**Table of maximum atomic spin moment, formation energy, mean nearest-neighbour distance and density, crystals that contain silver**

9 crystals that contain silver are listed below with their maximum atomic spin moment, formation energy, mean nearest-neighbour distance and density. All values were calculated with PBE in the unnamed code.

| crystal | structure | max. spin moment of an atom (μB) | formation energy (eV/atom) | mean nearest-neighbour distance (Å) | density (g/cm³) |
|---|---|---|---|---|---|
| Hf2FeAgO6 | R3 | 3.8 | −2.2383 | 2.06 | 8.19 |
| ErAgSO | I-4m2 | 2.8 | −1.4334 | 2.48 | 7.45 |
| FeAgC2O6 | R-3 | 3.8 | −1.1353 | 1.49 | 4.18 |
| CaCoAgAs2 | I-4m2 | 1.3 | −0.3182 | 2.68 | 6.19 |
| In4CoNi5AgPd | Pmm2 | 0.9 | 0.0292 | 2.57 | 8.37 |
| In4Co3Ni3AgPd | Pm | 1.5 | 0.1068 | 2.56 | 8.32 |
| Co10AgPd3 | Pm | 1.9 | 0.1358 | 2.49 | 9.62 |
| Co2CuAg | P4mm | 1.7 | 0.1951 | 2.50 | 9.25 |
| Co3Ag3Sn2 | R-3m | 1.7 | 0.2253 | 2.59 | 9.48 |

A higher formation energy mostly goes with a higher density in this table. One case against the trend: for FeAgC2O6 the formation energy is −1.1353 eV/atom and the density is 4.18 g/cm³, for Hf2FeAgO6 the formation energy is −2.2383 eV/atom and the density is 8.19 g/cm³. The higher formation energy here comes with the lower density. The mean formation energy is −1.6023 eV/atom among the 3 crystals that contain oxygen and 0.0623 eV/atom among the others. These calculations do not show whether all of these crystals can be made. Some exist only on paper.